For 15 sheets that contain sulfur, ionisation energy, electron affinity and band gap were calculated with LDA using PySCF. The results are given below. Structures used in these calculations had been relaxed with PBEsol.

```json
[
  {"crystal": "MoS2", "ionisation energy (eV)": 6.183, "electron affinity (eV)": 4.4, "band gap (eV)": 1.8},
  {"crystal": "PtS2", "ionisation energy (eV)": 6.258, "electron affinity (eV)": 4.5, "band gap (eV)": 1.8},
  {"crystal": "PbS", "ionisation energy (eV)": 4.743, "electron affinity (eV)": 3.2, "band gap (eV)": 1.5},
  {"crystal": "Pb4SeS3", "ionisation energy (eV)": 4.710, "electron affinity (eV)": 3.3, "band gap (eV)": 1.4},
  {"crystal": "NbReMo2S8", "ionisation energy (eV)": 5.809, "electron affinity (eV)": 4.6, "band gap (eV)": 1.2},
  {"crystal": "GeS", "ionisation energy (eV)": 5.014, "electron affinity (eV)": 3.8, "band gap (eV)": 1.2},
  {"crystal": "NbReWMoS8", "ionisation energy (eV)": 5.763, "electron affinity (eV)": 4.5, "band gap (eV)": 1.2},
  {"crystal": "ZnBi2S4", "ionisation energy (eV)": 6.420, "electron affinity (eV)": 5.3, "band gap (eV)": 1.1},
  {"crystal": "ZrHfS4", "ionisation energy (eV)": 6.728, "electron affinity (eV)": 5.7, "band gap (eV)": 1.0},
  {"crystal": "Sn2SeS", "ionisation energy (eV)": 4.630, "electron affinity (eV)": 3.7, "band gap (eV)": 1.0},
  {"crystal": "MnBi2S4", "ionisation energy (eV)": 5.933, "electron affinity (eV)": 5.2, "band gap (eV)": 0.8},
  {"crystal": "HfSn3S8", "ionisation energy (eV)": 7.106, "electron affinity (eV)": 6.4, "band gap (eV)": 0.7},
  {"crystal": "SrBiS2F", "ionisation energy (eV)": 5.661, "electron affinity (eV)": 5.0, "band gap (eV)": 0.7},
  {"crystal": "Bi3Sb3Te2Se3S4", "ionisation energy (eV)": 5.825, "electron affinity (eV)": 5.2, "band gap (eV)": 0.7},
  {"crystal": "Ge8Te4Se3S", "ionisation energy (eV)": 4.332, "electron affinity (eV)": 3.8, "band gap (eV)": 0.5}
]
```

On the whole, ionisation energy follows electron affinity. Entries with a larger electron affinity mostly show a higher ionisation energy. The tendency does not hold for SrBiS2F compared with MoS2. Although the electron affinity of SrBiS2F is larger (5.0 eV against 4.4 eV), its ionisation energy, 5.661 eV, is lower than the 6.183 eV of MoS2. Bi3Sb3Te2Se3S4 and PtS2 also run counter to the tendency. Of the two, Bi3Sb3Te2Se3S4 has the larger electron affinity (5.2 eV versus 4.5 eV), while its ionisation energy is lower (5.825 eV versus 6.258 eV).